### Computed mean nearest-neighbour distance, basal-plane lattice thermal conductivity at 300 K and minimum direct gap for a set of crystals that contain selenium

The table lists 8 crystals that contain selenium with their mean nearest-neighbour distance, basal-plane lattice thermal conductivity at 300 K and minimum direct gap, calculated with r2SCAN+D3(BJ) in the unnamed code.

| crystal | structure | mean nearest-neighbour distance (Å) | basal-plane lattice thermal conductivity at 300 K (W/(m K)) | minimum direct gap (eV) |
|---|---|---|---|---|
| MoSeS | P-6m2 | 2.463 | 69.93 | 0.84 |
| WSe2 | P6_3/mmc | 2.528 | 58.88 | 1.61 |
| WSe2 | R3m | 2.528 | 57.66 | 1.71 |
| WSe2 | P6_3mc | 2.529 | 53.43 | 1.65 |
| MoSe2 | P6_3/mmc | 2.525 | 53.00 | 1.50 |
| InSe | R3m | 2.643 | 12.31 | 0.83 |
| InSe | P-6m2 | 2.643 | 11.10 | 0.83 |
| SnSe2 | CdI2 type | 2.711 | 9.75 | 1.47 |

Basal-plane lattice thermal conductivity at 300 K: maximum for MoSeS (69.93 W/(m K)), minimum for SnSe2 (9.75 W/(m K)). A tendency is seen for the basal-plane lattice thermal conductivity at 300 K to be lower in crystals whose mean nearest-neighbour distance is larger. Against the tendency, the basal-plane lattice thermal conductivity at 300 K of WSe2 (P6_3/mmc) is higher than that of MoSe2 (58.88 W/(m K) against 53.00 W/(m K)), although WSe2 (P6_3/mmc) has the larger mean nearest-neighbour distance (2.528 Å against 2.525 Å). The 3 crystals that contain tungsten have a mean basal-plane lattice thermal conductivity at 300 K of 56.66 W/(m K), the others one of 31.22 W/(m K).